Results for crystals of two elements: Fermi velocity and density of states near the Fermi level

Values of Fermi velocity and density of states near the Fermi level for 10 crystals of two elements are given below. They were calculated with Quantum ESPRESSO 7.5 at the revPBE level. The geometries used here come from a prior PBEsol relaxation.

| crystal | structure | mean Fermi velocity (×10⁵ m/s) | DOS within 0.2 eV of the Fermi level (states/eV per atom) |
|---|---|---|---|
| Pt3Rh | Cmmm | 3.39 | 1.820 |
| PdPt3 | Cmmm | 3.29 | 1.801 |
| CuRh | WC type | 2.85 | 1.300 |
| WN | zinc blende | 4.65 | 0.927 |
| ReMo2 | Fmmm | 6.54 | 0.876 |
| WMo | P2_1/m | 7.39 | 0.510 |
| InSn | R-3m | 13.35 | 0.472 |
| InSn | C2/m | 13.25 | 0.470 |
| AuSn | NiAs type | 11.54 | 0.327 |
| MgAg3 | Cu3Au type | 12.72 | 0.282 |

- Pt3Rh and MgAg3 mark the two ends of the density of states near the Fermi level range. The value is 1.820 states/eV per atom for Pt3Rh and 0.282 states/eV per atom for MgAg3.
- A higher density of states near the Fermi level tends to go with a lower Fermi velocity. This is a tendency, not a strict rule.
- The tendency does not hold for Pt3Rh and CuRh. Here Pt3Rh has the higher density of states near the Fermi level, 1.820 states/eV per atom against 1.300 states/eV per atom, but a higher Fermi velocity, 3.39 ×10⁵ m/s against 2.85 ×10⁵ m/s.
- Another case is InSn (R-3m) compared with AuSn. InSn (R-3m) has the higher density of states near the Fermi level of the two, 0.472 states/eV per atom, while AuSn has 0.327 states/eV per atom. However, the Fermi velocity of InSn (R-3m) is 13.35 ×10⁵ m/s, which is higher than the value for AuSn, 11.54 ×10⁵ m/s.
- Of the crystals listed, 3 contain tin. Their mean density of states near the Fermi level is 0.423 states/eV per atom, against 1.074 states/eV per atom for the others.